# Computed values of density and minimum optical phonon frequency, crystals of space group Imm2

Listed below are the density and minimum optical phonon frequency of 16 crystals of space group Imm2, as calculated with SevenNet-l3i5+D3(BJ) in SevenNet. Keep in mind that the mean atomic mass comes from the chemical formula, not from the calculations.

```
crystal     density (g/cm³)  min. optical phonon at Γ (cm⁻¹)  mean atomic mass (u)
TaNbN2                 11.7                           129.33                  75.5
BaTi2SnO6               5.7                            49.14                  44.8
B5SbAs2P2               4.8                            93.88                  38.8
MgSc2PbO6               5.7                            42.24                  41.7
Sc2CO5                  3.3                          -260.30                  22.7
ZnSiO3                  5.3                            94.29                  28.3
Ga5SbAs2P2              5.0                            50.10                  68.2
ZrTiPb2O6               7.9                           -81.66                  64.9
In7As3P3N               5.4                            36.33                  81.1
HfSi2GeO8               6.4                          -176.48                  36.3
AlInCu2O4               5.8                            42.00                  41.6
BaCaTi2O6               5.0                          -101.50                  36.9
Al2GaBi3                6.4                            28.23                 125.1
SrCaHf2O6               7.3                            51.62                  58.1
AlIn2N3                 6.0                           106.18                  49.8
Al5SbAs2P2              3.4                            61.66                  46.8
```

Looking at the minimum optical phonon frequency column, the values range from -260.30 cm⁻¹ for Sc2CO5 up to 129.33 cm⁻¹ for TaNbN2. In this table, the mean atomic mass and the minimum optical phonon frequency show no clear relation.

A negative number in the phonon table stands for an imaginary frequency. It tells us that the structure is not stable in this form.